# Lattice parameter b, volume per atom and band gap for a set of crystals of space group P2_1/c

For 7 crystals of space group P2_1/c, lattice parameter b, volume per atom and band gap were computed with the unnamed plane-wave code at the HSE06 level and are collected below.

| crystal | b (Å) | volume per atom (Å³) | band gap (eV) |
|---|---|---|---|
| Ag2SO3 | 7.99 | 15.3 | 3.76 |
| Al4RuOs | 7.95 | 13.8 | 0.00 |
| LaAs2 | 6.96 | 25.1 | 0.44 |
| PdIrGe2 | 6.29 | 15.6 | 0.00 |
| ScTaPb2O6 | 5.73 | 13.3 | 3.60 |
| ZrO2 | 5.20 | 11.7 | 5.29 |
| HfO2 | 5.17 | 11.6 | 5.72 |

Where the volume per atom is larger, the band gap is usually smaller. For LaAs2 and Al4RuOs, the trend is reversed: 25.1 Å³ against 13.8 Å³ in volume per atom, but 0.44 eV against 0.00 eV in band gap, so the band gap of LaAs2 is larger.

Nearly the same volume per atom (15.3 Å³, 15.6 Å³) does not imply similar band gap, as Ag2SO3 (3.76 eV) and PdIrGe2 (0.00 eV) show. Crystals that contain oxygen (4 in total) have a mean band gap of 4.59 eV, against 0.15 eV for the others.